# Computed values for point defects in crystals that contain oxygen: maximum atomic spin moment and maximum gap near the Fermi level

Below, 9 point defects in crystals that contain oxygen are compared by their maximum atomic spin moment and maximum gap near the Fermi level, each calculated with LDA as implemented in Quantum ESPRESSO. The structures used here come from a prior relaxation with PBEsol.

| crystal | crystal structure | defect | max. spin moment of an atom (μB) | max. gap near the Fermi level (eV) |
|---|---|---|---|---|
| SiO2 | P3_221 | N-doped, cell of 27 atoms | 0.50 | 4.21 |
| Si2GeO6 | C2 | In-doped, cell of 36 atoms | 0.11 | 4.12 |
| SiGeO4 | C222_1 | Bi-doped, cell of 24 atoms | 0.22 | 3.16 |
| Al2AsPO8 | I-4 | Hg-doped, cell of 24 atoms | 0.17 | 2.85 |
| YVO4 | I4_1/amd | Ti-doped, cell of 36 atoms | 0.13 | 2.85 |
| Al2GaInO6 | R3 | Cd-doped, cell of 40 atoms | 0.11 | 2.63 |
| MgAl2O4 | R3m | Hg-doped, cell of 28 atoms | 0.22 | 2.58 |
| Li3CrO4 | Pmn2_1 | 12.5% F | 1.35 | 2.53 |
| Al3InO6 | R3 | Pb-doped, cell of 40 atoms | 0.14 | 1.86 |

Within this table, the maximum atomic spin moment and the maximum gap near the Fermi level show no clear relation to each other. The mean maximum gap near the Fermi level is 3.83 eV among the 3 crystals that contain silicon and 2.55 eV among the rest.